## Band gap and mean nearest-neighbour distance, sheets that contain selenium

This table gives 9 sheets that contain selenium with their band gap and mean nearest-neighbour distance, calculated in VASP with LAK.

| crystal | band gap (eV) | mean nearest-neighbour distance (Å) |
|---|---|---|
| ZrSeS | 1.369 | 2.63 |
| Pb2SeS | 2.111 | 2.74 |
| InSbTe2Se | 0.912 | 2.98 |
| Pt2SnTe3SeS2 | 1.454 | 2.55 |
| SnSe2 | 1.414 | 2.74 |
| Ge2SeS3 | 0.827 | 2.44 |
| Pt2SnTeSe3S2 | 1.821 | 2.51 |
| SbAsTe2Se | 0.873 | 2.93 |
| GaInSeS | 2.184 | 2.52 |

GaInSeS has the largest band gap at 2.184 eV. Ge2SeS3 has the smallest band gap at 0.827 eV. No clear relation between band gap and mean nearest-neighbour distance shows in this table.